For 12 crystals that contain aluminium, I ran PBE calculations in VASP and collected the density and effective electron mass in the table below.

| crystal | structure | density (g/cm³) | electron mass (mₑ) |
|---|---|---|---|
| AlGa4Sb2AsP2 | Cm | 4.602 | 0.04 |
| Al2Ga5InP8 | Cm | 3.691 | 0.15 |
| AlGaS3 | C2/m | 3.306 | 0.17 |
| AlGa3P4 | Cm | 3.584 | 0.19 |
| Al2InN3 | Imm2 | 4.783 | 0.22 |
| AlInO3 | Imma | 6.116 | 0.26 |
| Al4AsP3 | I2_12_12_1 | 2.664 | 0.33 |
| AlInAg2O4 | P1 | 6.595 | 0.36 |
| RbHf2AlO6 | P4/mmm | 6.445 | 0.48 |
| La2ScAlO6 | R3 | 5.427 | 1.02 |
| ScAl5N6 | P31m | 3.258 | 1.10 |
| ScAl2GaB2N6 | Cm | 3.599 | 1.71 |

Of all entries, ScAl2GaB2N6 has the largest effective electron mass (1.71 mₑ), while the effective electron mass of AlGa4Sb2AsP2 is smallest (0.04 mₑ). For this set, knowing the effective electron mass tells you little about the density. Averaged over the 3 entries that contain scandium, the effective electron mass is 1.28 mₑ. The remaining crystals average 0.24 mₑ.